The table below collects the maximum shift of a host atom, defect formation energy, outward shift of the neighbours and maximum atomic spin moment of 9 point defects in crystals that contain iron, all of which were calculated at the PBE level with the unnamed code.

\begin{tabular}{lrrrrrr}
\hline
crystal & crystal structure & defect & max. shift of a host atom (Å) & defect formation energy (eV) & mean outward shift of neighbours (Å) & max. spin moment of an atom (μB) \\
\hline
Fe2TeO6 & P4\_2/mnm & O vacancy (site 1 of 2), cell of 35 atoms & 0.237 & 1.7 & 0.08 & 3.42 \\
ScTaFeCo & P4mm & Co-on-Ta antisite, cell of 32 atoms & 0.119 & 1.1 & 0.03 & 1.66 \\
FeCoB2 & Pmn2\_1 & B vacancy (site 2 of 2), cell of 31 atoms & 0.111 & 1.4 & 0.00 & 1.88 \\
Al2Fe3Mo3C2 & P-4m2 & Al-on-Mo antisite (site 1 of 2), cell of 30 atoms & 0.091 & 0.1 & -0.05 & 1.76 \\
FeCuIr4Se8 & F-43m & Fe-on-Ir antisite, cell of 28 atoms & 0.086 & 0.3 & -0.05 & 3.00 \\
FeCoNiPt & P4/mmm & Ni-on-Pt antisite, cell of 32 atoms & 0.058 & 0.2 & -0.04 & 2.89 \\
ScTaFe3Pt3 & P-4m2 & Fe-on-Pt antisite (next to 4 Fe, 4 Pt and 4 Sc), −1\% biaxial strain in the (001) plane, cell of 32 atoms & 0.043 & 1.7 & -0.02 & 2.27 \\
Fe4CoNi3 & Cmmm & Ni-on-Fe antisite, cell of 32 atoms & 0.031 & -0.1 & -0.01 & 2.69 \\
Fe8CN & Fm-3m & C-on-N antisite, cell of 40 atoms & 0.021 & 0.6 & 0.00 & 3.04 \\
\hline
\end{tabular}

At one end of the range of maximum atomic spin moments stands the O vacancy in Fe2TeO6 with 3.42 μB, at the other the Co-on-Ta antisite in ScTaFeCo with 1.66 μB. No consistent connection between the maximum shift of a host atom and the maximum atomic spin moment emerges from these data. Throughout, the defects are taken to be neutral, and their energies are referred to the pure elements with which atoms are exchanged.